### Calculated density, band gap and mean nearest-neighbour distance across crystals that contain indium

Using r2SCAN+rVV10 in the unnamed plane-wave code, we calculated the density, band gap and mean nearest-neighbour distance of 7 crystals that contain indium, and the results are listed below.

| crystal | structure | density (g/cm³) | band gap (eV) | mean nearest-neighbour distance (Å) |
|---|---|---|---|---|
| LaGaIn2O6 | R3 | 7.10 | 2.617 | 2.0573 |
| InHO | Fddd | 6.19 | 2.596 | 2.0211 |
| AlIn3O6 | R3 | 6.79 | 2.446 | 1.9884 |
| InSe | P6_3/mmc | 5.44 | 0.850 | 2.6435 |
| GaInSbN | Cm | 6.47 | 0.000 | 2.1873 |
| AlInBiAs | R3m | 5.92 | 0.000 | 2.5703 |
| In2BrN | P-6m2 | 5.19 | 0.000 | 2.4743 |

- The table spans mean nearest-neighbour distance values from 1.9884 Å for AlIn3O6 up to 2.6435 Å for InSe.
- On the whole, mean nearest-neighbour distance and density pull in opposite directions here: where the mean nearest-neighbour distance is larger, the density is usually lower.
- Exceptions exist. Take LaGaIn2O6: its mean nearest-neighbour distance, 2.0573 Å, is larger than that of InHO, 2.0211 Å. Yet its density, 7.10 g/cm³, is higher than that of InHO, 6.19 g/cm³.